Calculated volumes per atom of crystals of space group Imm2 that contain oxygen

For 7 crystals of space group Imm2 that contain oxygen, the volumes per atom were calculated with r2SCAN using the unnamed plane-wave code, and the results are collected below. The mean atomic mass is taken from the formulas. It is not an output of the calculations.

```
crystal      mean atomic mass (u)  volume per atom (Å³)
GeSnO4                       42.6                10.688
Ba3In2Te3O3                  97.5                29.356
LuYAl2O6                     41.4                10.017
MgSiO3                       20.1                 8.590
LuYIn2O6                     59.0                13.219
Al2W2S5O3                    52.5                15.379
LuYGa2O6                     49.9                10.919
```

The volume per atom is largest for Ba3In2Te3O3, at 29.356 Å³, and smallest for MgSiO3, at 8.590 Å³. In most cases, the higher the mean atomic mass, the larger the volume per atom. LuYIn2O6 runs against this trend: its mean atomic mass is higher than that of Al2W2S5O3 (59.0 u against 52.5 u), yet its volume per atom is smaller (13.219 Å³ against 15.379 Å³).